Substitution energy and density of states near the Fermi level for point defects in crystals that contain boron

Included here are 12 point defects in crystals that contain boron, each with its substitution energy and density of states near the Fermi level. The calculations were carried out in GPAW 26.7.0 at the PBE level.

| crystal | crystal structure | defect | substitution energy (eV) | DOS within 0.4 eV of the Fermi level (states/eV per atom) |
|---|---|---|---|---|
| TaAlB4 | Pmmm | Pb-doped, cell of 24 atoms | 5.55 | 0.2 |
| LiGeB4 | Pmmm | Zn-doped, cell of 24 atoms | 1.13 | 0.3 |
| WB2 | P6_3/mmc | C-doped, cell of 48 atoms | 2.92 | 0.3 |
| FeNiB | Amm2 | Pd-doped, cell of 24 atoms | 0.76 | 0.8 |
| MgB2 | P6/mmm | Ga-doped, cell of 24 atoms | 1.24 | 0.2 |
| Zn3BN3 | P4/mmm | S-doped, cell of 28 atoms | −0.38 | 0.1 |
| MnB2 | P6/mmm | Ti-doped, cell of 24 atoms | −1.73 | 0.3 |
| FeB4 | Pnnm | Mo-doped, cell of 40 atoms | 0.62 | 0.3 |
| YB6 | Pm-3m | Hf-doped, cell of 56 atoms | 2.65 | 0.1 |
| VB2 | P6/mmm | Fe-doped, cell of 24 atoms | 2.26 | 0.4 |
| InBP2 | R3m | Ge-doped, cell of 28 atoms | 1.43 | 0.2 |
| LaAl2Ru2B | P4/mmm | Cu-doped, cell of 24 atoms | 1.70 | 0.5 |

Of the crystals listed, Ti-doped MnB2 has the lowest substitution energy (−1.73 eV) and Pb-doped TaAlB4 the highest (5.55 eV). The substitution energy of a crystal here gives little indication of its density of states near the Fermi level.

Defect energies are given for neutral defects, with atoms exchanged with the pure elements.